The table lists the formation energy and volume per atom of 8 crystals that contain cobalt, as calculated at the MACE-MPA-0 level with MACE 0.3.16.

| crystal | formation energy (eV/atom) | volume per atom (Å³) |
|---|---|---|
| Co2NiRu (P4/mmm) | 0.150 | 11.8 |
| Co2NiPd (P-6m2) | 0.095 | 12.3 |
| Co3Ni2Pd2 (R3m) | 0.078 | 12.4 |
| CoRu (CsCl type) | 0.331 | 12.5 |
| MnInCo2 (Heusler) | 0.054 | 13.7 |
| Zr4Co7Ge6 (Im-3m) | -0.599 | 14.6 |
| MnFe2CoPd8 (Pmm2) | -0.111 | 14.6 |
| Sc2AlCo (P4/mmm) | -0.423 | 17.2 |

The highest formation energy in the table is found for CoRu (0.331 eV/atom), and the lowest for Zr4Co7Ge6 (-0.599 eV/atom). Where the formation energy is higher, the volume per atom is mostly smaller. A departure from this tendency is seen for CoRu and Co2NiPd. Although the formation energy of CoRu (0.331 eV/atom) is higher than that of Co2NiPd (0.095 eV/atom), its volume per atom is larger, at 12.5 Å³ against 12.3 Å³.